### Calculated maximum atomic spin moment and formation energy of crystals that contain lithium

Below are 10 crystals that contain lithium with their maximum atomic spin moment and formation energy. The values come from calculations with PBE+U, run in VASP. The mean atomic mass was not calculated with the other values. It is taken from the formula.

| crystal | structure | max. spin moment of an atom (μB) | mean atomic mass (u) | formation energy (eV/atom) |
|---|---|---|---|---|
| NaLi2VO4 | Pmn2_1 | 0.0 | 19 | -2.45 |
| Li2VF5 | C2/c | 1.9 | 20 | -3.23 |
| LiCrOF3 | P2_1 | 2.3 | 22 | -2.70 |
| Li2TiMn3O8 | Cmc2_1 | 3.8 | 25 | -2.40 |
| K2LiCoF6 | I4/mmm | 3.3 | 26 | -2.82 |
| Li2Mn3SbO8 | P31c | 3.9 | 31 | -2.12 |
| Li2Fe3SbO8 | Cc | 4.3 | 31 | -1.95 |
| LiFePdF6 | P-31c | 4.4 | 31 | -2.37 |
| Rb2LiNi3F12 | C2/m | 1.1 | 32 | -2.37 |
| LiEuGdTe3 | Pnma | 6.9 | 116 | -1.62 |

Of these crystals, LiEuGdTe3 has the highest formation energy, at -1.62 eV/atom. Li2VF5 has the lowest formation energy, at -3.23 eV/atom. In general, the higher the mean atomic mass, the higher the formation energy. K2LiCoF6 and NaLi2VO4 go against this. The mean atomic mass of K2LiCoF6 is higher, 26 u against 19 u. Yet its formation energy is lower, -2.82 eV/atom against -2.45 eV/atom. The table can be split by whether the crystals contain fluorine. The 5 that do have a mean formation energy of -2.70 eV/atom. The others have a mean of -2.11 eV/atom.